The band gap, density and lattice parameter a given here for 6 crystals of space group P42_12 were obtained by calculation, using PBEsol as implemented in VASP.

```
crystal  band gap (eV)  density (g/cm³)  a (Å)
ReMoO6             0.0            5.830  5.323
WMoO6              0.5            5.786  5.212
CrWO6              0.0            5.242  5.006
WSO6               0.6            4.773  4.795
CrMoO6             0.0            3.748  4.952
MoSO6              0.3            3.470  4.747
```

Crystals with a higher density mostly have a larger lattice parameter a as well, though not in every case. Not every pair follows the trend. WSO6, whose density is higher than that of CrMoO6 (4.773 g/cm³ versus 3.748 g/cm³), has a lattice parameter a of 4.795 Å, which is smaller than the 4.952 Å found for CrMoO6. Of all crystals in the table, ReMoO6 has the largest lattice parameter a (5.323 Å) and MoSO6 the smallest (4.747 Å). Measured band gaps are usually larger than those calculated with PBEsol.